Calculated band gap and electron affinity of 14 films that contain gallium are given below. Method: PBE. Program: SIESTA 5.4.2. Geometry relaxation was done separately, with PBEsol.

| crystal | crystal structure | film | band gap (eV) | electron affinity (eV) |
|---|---|---|---|---|
| ScGaN2(11-20) | P3m1 | 6.7 Å | 2.11 | 2.06 |
| Ga3As2P(11-20) | P3m1 | 3.9 Å | 1.72 | 3.47 |
| Ga2PN(100) | Pmn2_1 | 3.5 Å | 2.81 | 2.64 |
| GaN(110) | zinc blende | 6.4 Å | 1.73 | 3.93 |
| GaIn2P3(100) | I-4m2 | 4.0 Å | 1.62 | 3.63 |
| AlGaIn2As3P(010) | Cm | 10.3 Å | 0.94 | 4.04 |
| ScAl2Ga3N6(10-10) | P31m | 9.7 Å | 2.37 | 3.51 |
| GaInSbAs(11-20) | P3m1 | 6.5 Å | 0.73 | 4.17 |
| AlGaIn3As5(11-20) | R3m | 4.2 Å | 1.71 | 3.41 |
| GaIn4Sb2P3(11-20) | R3m | 6.4 Å | 0.42 | 4.40 |
| AlGa4SbAs4(010) | Cm | 8.2 Å | 0.99 | 3.83 |
| GaAs(10-10) | wurtzite | 10.4 Å | 1.13 | 3.71 |
| Ga3In2As5(100) | I-4m2 | 8.2 Å | 1.00 | 3.76 |
| GaInS3(11-20) | R3c | 6.4 Å | 1.15 | 4.90 |

Band gap: maximum 2.81 eV (Ga2PN(100)), minimum 0.42 eV (GaIn4Sb2P3(11-20)). In most cases, the larger the band gap, the smaller the electron affinity. Against the tendency: band gap 1.73 eV for GaN(110) and 1.62 eV for GaIn2P3(100), electron affinity 3.93 eV and 3.63 eV. The electron affinity of GaN(110) is thus larger despite its larger band gap.